Below are 8 crystals of space group P-3m1 that contain phosphorus. Their formation energy and density of states near the Fermi level were calculated using r2SCAN as implemented in GPAW. The mean atomic mass is not a calculated result but follows from the formula.

```
crystal    formation energy (eV/atom)  mean atomic mass (u)  DOS within 0.2 eV of the Fermi level (states/eV per atom)
Al3AsP2                         -0.34                  36.3                                                        0.3
Be2PbP2                         -0.18                  57.4                                                        0.1
Zn3P2                           -0.14                  51.6                                                        0.1
AlIn2SbP2                       -0.14                  73.4                                                        0.4
In3AsP2                         -0.13                  80.2                                                        0.4
Cd3P2                           -0.06                  79.8                                                        0.1
Be2HgP2                         -0.04                  56.1                                                        0.2
B2PN                             1.30                  16.7                                                        0.3
```

The highest formation energy belongs to B2PN (1.30 eV/atom), the lowest formation energy to Al3AsP2 (-0.34 eV/atom). In this table there is no clear relation between density of states near the Fermi level and formation energy.